The following table gives mean nearest-neighbour distance, minimum direct gap and density for 21 crystals of space group P4/mmm. The values were obtained with r2SCAN, as implemented in the unnamed code. The column with the mean atomic mass follows from the formula alone.

| crystal | mean nearest-neighbour distance (Å) | minimum direct gap (eV) | mean atomic mass (u) | density (g/cm³) |
|---|---|---|---|---|
| Ti2SnPb3O9 | 2.13 | 2.08 | 65.3 | 8.575 |
| ZrSnPb2O6 | 2.21 | 2.94 | 72.0 | 8.558 |
| InBi2BrO4 | 2.39 | 2.52 | 84.6 | 8.310 |
| Ba3ZrHf2O9 | 2.26 | 4.04 | 66.9 | 7.575 |
| BaSrGe2O6 | 2.08 | 0.90 | 46.6 | 6.729 |
| KLaSn2O6 | 2.18 | 2.86 | 51.1 | 6.346 |
| Ba2ScNbO6 | 2.17 | 1.08 | 50.9 | 6.015 |
| NaMg2Ta3O10 | 2.03 | 2.69 | 48.4 | 5.804 |
| K2TaVO6 | 2.08 | 0.90 | 40.6 | 5.681 |
| ZrTiO4 | 2.13 | 1.84 | 33.8 | 5.557 |
| Sr2NbAlO6 | 2.08 | 1.48 | 39.1 | 5.395 |
| SrTi2GeO6 | 2.09 | 2.53 | 35.2 | 4.999 |
| Mg2ScTaO6 | 2.07 | 2.48 | 37.1 | 4.930 |
| Sr3MgO4 | 2.31 | 3.68 | 43.9 | 4.668 |
| CsCa2Nb3O10 | 2.07 | 2.54 | 40.7 | 4.625 |
| YScAl2N4 | 2.14 | 0.84 | 30.5 | 4.564 |
| Mg3ZnO4 | 2.10 | 4.40 | 25.3 | 4.463 |
| Sr6TeCN2 | 2.72 | 0.37 | 69.3 | 4.450 |
| Sc3AlN4 | 2.12 | 0.50 | 27.2 | 4.219 |
| Mg5ZnO6 | 2.10 | 4.55 | 23.6 | 4.178 |
| K2PdCl4 | 2.58 | 1.81 | 46.6 | 2.649 |

In general, the density is higher where the mean atomic mass is higher. Sr6TeCN2 does not follow this tendency: its mean atomic mass is higher than that of K2TaVO6 (69.3 u compared with 40.6 u), yet its density is lower (4.450 g/cm³ compared with 5.681 g/cm³). Despite heavier atoms, Sr6TeCN2 is less dense than K2TaVO6. The reason is the larger volume per atom in Sr6TeCN2: 25.87 Å³, against 11.87 Å³. The mean density is 7.826 g/cm³ for the 3 crystals that contain tin and 5.267 g/cm³ for all others. Ti2SnPb3O9 shows the highest density in the table, 8.575 g/cm³, while K2PdCl4 shows the lowest, 2.649 g/cm³.